# Computed values of density of states near the Fermi level and defect formation energy for niobium vacancies in crystals that contain nitrogen

The table below lists the density of states near the Fermi level and defect formation energy of 10 niobium vacancies in crystals that contain nitrogen, all calculated with LDA in VASP.

\begin{tabular}{lrrrr}
\hline
crystal & crystal structure & defect & DOS within 0.4 eV of the Fermi level (states/eV per atom) & defect formation energy (eV) \\
\hline
Ti2NbN3 & C2/m & Nb vacancy, cell of 23 atoms & 0.373 & 2.229 \\
Zr2NbMoN4 & Pmm2 & Nb vacancy, cell of 31 atoms & 0.345 & 1.381 \\
Nb2CN & R-3m & Nb vacancy, cell of 27 atoms & 0.336 & 2.998 \\
Hf3TaNb2N6 & P3m1 & Nb vacancy (site 2 of 2), cell of 47 atoms & 0.330 & 2.466 \\
TaNb2N3 & P-6m2 & Nb vacancy, cell of 23 atoms & 0.298 & 4.298 \\
HfNbN2 & P-3m1 & Nb vacancy, cell of 31 atoms & 0.290 & 3.079 \\
ZrNbCN & R3m & Nb vacancy, cell of 27 atoms & 0.259 & 4.265 \\
HfNbCN & R3m & Nb vacancy, cell of 27 atoms & 0.251 & 3.935 \\
NbAlN2 & R-3m & Nb vacancy, cell of 27 atoms & 0.248 & 3.116 \\
TaNbN2 & Imm2 & Nb vacancy, cell of 31 atoms & 0.226 & 3.969 \\
\hline
\end{tabular}

As a rule, though not without exceptions, the crystals whose density of states near the Fermi level is higher have a lower defect formation energy. The Nb vacancy in TaNb2N3 and the Nb vacancy in NbAlN2 are an example that does not fit. Although the density of states near the Fermi level of the Nb vacancy in TaNb2N3 is higher (0.298 states/eV per atom, versus 0.248 states/eV per atom for the Nb vacancy in NbAlN2), its defect formation energy is higher (4.298 eV, versus 3.116 eV). The defect formation energy is highest for the Nb vacancy in TaNb2N3 (4.298 eV) and lowest for the Nb vacancy in Zr2NbMoN4 (1.381 eV).